# Crystals of space group I4_1/a and their maximum zone-centre phonon frequency without LO shift, minimum optical phonon frequency, isotopically pure lattice thermal conductivity at 300 K and minimum direct gap

The table below covers 11 crystals of space group I4_1/a. The maximum zone-centre phonon frequency without LO shift, minimum optical phonon frequency, isotopically pure lattice thermal conductivity at 300 K and minimum direct gap in it were calculated with PBEsol, using the unnamed code.

| crystal | max. phonon at Γ, no LO shift (cm⁻¹) | min. optical phonon at Γ (cm⁻¹) | lattice thermal conductivity at 300 K, single isotopes (W/(m K)) | minimum direct gap (eV) |
|---|---|---|---|---|
| SrWO4 | 914.6 | 68.78 | 2.5 | 4.438 |
| BaMoO4 | 892.4 | 74.81 | 2.3 | 4.046 |
| ZrGeO4 | 765.7 | 159.32 | 11.6 | 4.017 |
| MoPbO4 | 867.1 | 62.73 | 1.4 | 2.708 |
| TiGeO4 | 788.6 | 120.07 | 5.2 | 2.685 |
| SrMoO4 | 887.1 | 90.50 | 3.0 | 3.717 |
| CaWO4 | 906.0 | 76.53 | 2.3 | 4.094 |
| YVO4 | 832.4 | 148.31 | 6.5 | 2.774 |
| CaMoO4 | 878.8 | 104.48 | 2.8 | 3.377 |
| BaWO4 | 919.5 | 58.67 | 2.2 | 4.750 |
| ScVO4 | 822.2 | 173.79 | 4.8 | 2.396 |

So minimum direct gap and maximum zone-centre phonon frequency without LO shift tend to rise together, and a larger minimum direct gap generally means a higher maximum zone-centre phonon frequency without LO shift. Against the trend, ZrGeO4 has a larger minimum direct gap than MoPbO4, 4.017 eV against 2.708 eV, and a maximum zone-centre phonon frequency without LO shift that is lower, 765.7 cm⁻¹ against 867.1 cm⁻¹. Among these crystals, BaWO4 has the largest minimum direct gap, 4.750 eV, while ScVO4 has the smallest, 2.396 eV.